**Table of mean nearest-neighbour distance, Debye temperature and elastic constant C11 for crystals with the rock-salt structure that contain sulfur**

This table holds calculated mean nearest-neighbour distance, Debye temperature and elastic constant C11 for 17 crystals with the rock-salt structure that contain sulfur. I ran the calculations in MACE 0.3.16 at the MACE-MPA-0 level.

| crystal | mean nearest-neighbour distance (Å) | elastic Debye temperature (K) | C11 (GPa) |
|---|---|---|---|
| BaS | 3.2317 | 253.6 | 89.90 |
| HgS | 2.7965 | 181.6 | 91.76 |
| MnS | 2.5586 | 357.2 | 106.33 |
| PbS | 3.0095 | 205.2 | 112.91 |
| CdS | 2.7530 | 279.3 | 113.32 |
| SnS | 2.9295 | 234.5 | 117.53 |
| EuS | 2.9287 | 278.3 | 126.91 |
| ZnS | 2.5463 | 399.7 | 131.45 |
| MgS | 2.6074 | 546.5 | 131.50 |
| GeS | 2.7282 | 334.5 | 156.29 |
| LaS | 2.9388 | 299.8 | 187.75 |
| GdS | 2.8100 | 300.5 | 190.54 |
| CeS | 2.8486 | 309.6 | 198.23 |
| NdS | 2.8768 | 286.0 | 198.67 |
| YS | 2.7700 | 381.0 | 216.79 |
| LuS | 2.7017 | 288.2 | 246.97 |
| ScS | 2.6019 | 525.9 | 262.68 |

In this table the largest mean nearest-neighbour distance belongs to BaS, with 3.2317 Å, and the smallest mean nearest-neighbour distance to ZnS, with 2.5463 Å. In most pairs of crystals, the one with the larger mean nearest-neighbour distance has the lower Debye temperature. The tendency does not hold for LaS and HgS. The mean nearest-neighbour distance of LaS is larger (2.9388 Å against 2.7965 Å), but its Debye temperature (299.8 K) is higher than that of HgS (181.6 K). The same break occurs between CeS and CdS, too. In my data CeS has a mean nearest-neighbour distance of 2.8486 Å and CdS one of 2.7530 Å, so the mean nearest-neighbour distance of CeS is larger. Even so, the Debye temperature of CeS comes out at 309.6 K, which is higher than the 279.3 K of CdS. In the series ScS 2.6019 Å, YS 2.7700 Å, LaS 2.9388 Å, only one element changes, and the mean nearest-neighbour distance increases at every step.